For 8 crystals with the zinc-blende structure, the table gives the Fermi velocity and lattice parameter a as we calculate them with MS2, using GPAW. The column of mean atomic masses needs no calculation, since the formula fixes it.

| crystal | mean Fermi velocity (×10⁵ m/s) | a (Å) | mean atomic mass (u) |
|---|---|---|---|
| AgS | 4.7 | 5.66 | 70 |
| NbGe | 3.4 | 5.79 | 83 |
| AgSe | 5.2 | 5.87 | 93 |
| AgTe | 6.2 | 6.19 | 118 |
| LiO | 1.6 | 4.42 | 11 |
| PdTe | 7.7 | 5.93 | 117 |
| GePb | 8.2 | 6.29 | 140 |
| TaC | 7.2 | 4.80 | 96 |

We see mean atomic mass and Fermi velocity move together in most rows: a crystal with a higher mean atomic mass usually has a higher Fermi velocity. NbGe and AgS go against this tendency. The mean atomic mass of NbGe is higher (83 u against 70 u), yet its Fermi velocity is lower (3.4 ×10⁵ m/s against 4.7 ×10⁵ m/s). LiO gives the lowest Fermi velocity we find in this table, 1.6 ×10⁵ m/s, while GePb gives the highest Fermi velocity, 8.2 ×10⁵ m/s.